Band gap, electron affinity and ionisation energy of films with (11-20) faces

The band gap, electron affinity and ionisation energy of 9 films with (11-20) faces were calculated with GPAW at the PBE0@PBE level and are collected in the table. The geometries used here come from an earlier relaxation with PBE.

```
crystal	crystal structure	film	band gap (eV)	electron affinity (eV)	ionisation energy (eV)
CaCd2As2(11-20)	P-3m1	4.5 Å	2.248	3.171	5.42
Si5Ge(11-20)	P3m1	7.8 Å, H-capped	2.511	2.924	5.44
Al2CS(11-20)	R3m	6.9 Å	2.659	3.136	5.80
ZnCdTe2(11-20)	R3m	6.8 Å	2.990	3.141	6.13
Cd2TeS(11-20)	R3m	4.4 Å	3.514	3.108	6.62
AlN(11-20)	wurtzite	7.8 Å	4.633	2.314	6.95
CdS(11-20)	wurtzite	8.4 Å	3.421	3.747	7.17
MgZnO2(11-20)	P3m1	4.9 Å	4.643	2.887	7.53
YAlO3(11-20)	R-3c	8.0 Å	6.252	1.795	8.05
```

On the whole, the ionisation energy is higher where the band gap is larger. Not every pair fits. Cd2TeS(11-20) has a band gap of 3.514 eV and CdS(11-20) one of 3.421 eV, yet the ionisation energy of Cd2TeS(11-20) (6.62 eV) is lower than that of CdS(11-20) (7.17 eV). Of these crystals, YAlO3(11-20) has the highest ionisation energy, at 8.05 eV, whilst CaCd2As2(11-20) has the lowest ionisation energy, at 5.42 eV.